### Table: maximum atomic spin moment and maximum gap near the Fermi level of silicon vacancies

The table lists the maximum atomic spin moment and maximum gap near the Fermi level of 9 silicon vacancies, calculated with HSE06 in VASP. Geometries come from a prior relaxation with r2SCAN.

```
crystal	crystal structure	defect	max. spin moment of an atom (μB)	max. gap near the Fermi level (eV)
SiO2	P4_2/mnm	Si vacancy, cell of 23 atoms	0.55	6.23
Si3GeO8	Cmmm	Si vacancy (site 2 of 2), cell of 23 atoms	0.62	4.69
Al2SiO5	P-1	Si vacancy (site 1 of 2), cell of 31 atoms	0.75	3.61
Si3SnO8	Cmmm	Si vacancy (site 1 of 2), cell of 23 atoms	0.68	3.34
SnSiO4	Cmmm	Si vacancy, cell of 23 atoms	0.55	2.89
Si2GeN4	P2_1/m	Si vacancy (site 2 of 2), cell of 27 atoms	0.68	2.76
Si2GeSnO8	Cmm2	Si vacancy (site 1 of 2), cell of 23 atoms	0.56	2.66
Si5GeN8	I-4	Si vacancy (site 2 of 2), cell of 27 atoms	0.53	2.51
Si3Ge3N8	Cc	Si vacancy (site 1 of 3), cell of 27 atoms	0.70	2.13
```

Across the table, the Si vacancy in SiO2 is at the top end of the maximum gap near the Fermi level range with 6.23 eV, and the Si vacancy in Si3Ge3N8 is at the bottom end with 2.13 eV. In this set, the maximum atomic spin moment does not follow the maximum gap near the Fermi level in any clear way. Crystals that contain oxygen, 6 in total, average 3.90 eV in maximum gap near the Fermi level, compared with 2.47 eV for the remaining ones.